## Crystals that contain indium and their band gap and Debye temperature

The table lists the band gap and Debye temperature of 11 crystals that contain indium. All values were calculated with PBE in the unnamed code.

| crystal | band gap (eV) | elastic Debye temperature (K) |
|---|---|---|
| InBO3 (R-3c) | 2.635 | 536 |
| AlInO3 (C2/m) | 2.340 | 512 |
| Sc3InN4 (Pm-3m) | 0.507 | 712 |
| GaInAsP (I2_12_12_1) | 0.301 | 307 |
| ScIn3 (Cu3Au type) | 0.000 | 206 |
| Al3In3Bi3AsP2 (Cm) | 0.000 | 222 |
| Al3In3SbAs2P3 (Pm) | 0.000 | 309 |
| Al3In3Bi3As2P (Cm) | 0.000 | 216 |
| GaInAs2 (R3m) | 0.000 | 263 |
| GaInSbAs (I2_12_12_1) | 0.000 | 238 |
| In6SbAs3P2 (Cm) | 0.000 | 236 |

Crystals with a higher Debye temperature mostly have a larger band gap as well. This is a tendency, not a strict rule. Sc3InN4 and InBO3 do not fit the tendency. Sc3InN4 has a higher Debye temperature (712 K, against 536 K for InBO3). Its band gap is smaller all the same (0.507 eV, against 2.635 eV). Sc3InN4 has the highest Debye temperature here, 712 K. ScIn3 has the lowest, 206 K.